Using PBE+U in SIESTA 5.4.2, I worked out the electron affinity and ionisation energy for 10 films that contain oxygen, and these calculated values make up the table below. The geometries come from an earlier relaxation with PBEsol.

| crystal | crystal structure | film | electron affinity (eV) | ionisation energy (eV) |
|---|---|---|---|---|
| Ca3MnO4(010) | C2/m | 6.6 Å | 0.8 | 2.1 |
| Cs2NiO2(110) | I4/mmm | 6.2 Å | 0.7 | 3.5 |
| NaCoO2(11-20) | R-3m | 5.8 Å | 2.7 | 3.5 |
| Li2FeCoO4(010) | C2/m | 4.2 Å | 4.2 | 4.5 |
| LiCoO2(11-20) | P6_3mc | 4.2 Å | 4.6 | 4.6 |
| Sr2HfTiO6(100) | I4/m | 8.4 Å | 2.6 | 5.9 |
| AlCoO3(11-20) | R-3 | 7.2 Å | 5.6 | 6.3 |
| V2O5(010) | Pmmn | 17.3 Å | 5.0 | 6.3 |
| HfTiO4(010) | P2_12_12 | 10.1 Å | 3.4 | 6.6 |
| TiGeO4(010) | Cmmm | 9.6 Å | 6.2 | 7.3 |

Looking at the ionisation energy, the two ends of the range are TiGeO4(010) at 7.3 eV and Ca3MnO4(010) at 2.1 eV. In most cases a higher ionisation energy goes with a larger electron affinity. One exception concerns Sr2HfTiO6(100) and Li2FeCoO4(010). The ionisation energy is higher for Sr2HfTiO6(100) (5.9 eV) than for Li2FeCoO4(010) (4.5 eV), while the electron affinity of Sr2HfTiO6(100), at 2.6 eV, is smaller than that of Li2FeCoO4(010), at 4.2 eV. The mean ionisation energy is 6.6 eV for the 3 crystals that contain titanium and 4.4 eV for all the others.